## Computed density and volume per atom: crystals of space group P-3m1

PET-OMat-S calculations in UPET 0.3.1 give the density and volume per atom shown below for 17 crystals of space group P-3m1. The mean atomic mass is taken from the formula rather than computed.

| crystal | density (g/cm³) | mean atomic mass (u) | volume per atom (Å³) |
|---|---|---|---|
| Sc2GaH9 | 1.77 | 14 | 13.2 |
| YScAl2O6 | 4.17 | 28 | 11.3 |
| Na2PdC2 | 3.16 | 35 | 18.5 |
| Al2GaP3 | 3.61 | 36 | 16.6 |
| MgVAsP | 4.42 | 45 | 17.0 |
| CaCdO2 | 4.68 | 46 | 16.4 |
| ZrRuN2 | 8.08 | 55 | 11.3 |
| HfAlN2 | 9.31 | 58 | 10.4 |
| CoNiAs2 | 7.90 | 67 | 14.0 |
| LaIn2BiO6 | 7.04 | 67 | 15.9 |
| KLiNb2Se4 | 5.44 | 68 | 20.9 |
| SiSn | 4.42 | 73 | 27.6 |
| Mg2PbSe2S | 5.42 | 74 | 22.7 |
| Al2GaSb3 | 5.65 | 81 | 23.9 |
| YbMn2Sb2 | 7.38 | 105 | 23.7 |
| HgPb2Se3 | 8.41 | 142 | 28.1 |
| In2Au3 | 12.39 | 164 | 22.0 |

Where the mean atomic mass is higher, the volume per atom is usually larger too. Compared with Na2PdC2, HfAlN2 has a higher mean atomic mass (58 u, 35 u) and still a smaller volume per atom (10.4 Å³, 18.5 Å³).

For the 3 entries that contain selenium, the mean volume per atom comes to 23.9 Å³, compared with 17.3 Å³ for the rest. Values of volume per atom run from 10.4 Å³ (HfAlN2) up to 28.1 Å³ (HgPb2Se3).